The table below lists the density and elastic constant C12 of 10 crystals of space group R-3c, calculated with SevenNet-l3i5 in SevenNet.

| crystal | density (g/cm³) | C12 (GPa) |
|---|---|---|
| CdCS3 | 3.5 | 50 |
| GaInSe3 | 5.6 | 66 |
| CuAg2Sn3 | 7.8 | 74 |
| Sr3LiTaO6 | 5.7 | 75 |
| LiNbO3 | 4.4 | 78 |
| In2O3 | 6.9 | 135 |
| Al2O3 | 3.9 | 150 |
| ScInO3 | 5.4 | 163 |
| Ga2O3 | 6.2 | 164 |
| Co2O3 | 6.0 | 464 |

The elastic constant C12 and the density do not appear to be related in any systematic way for these crystals.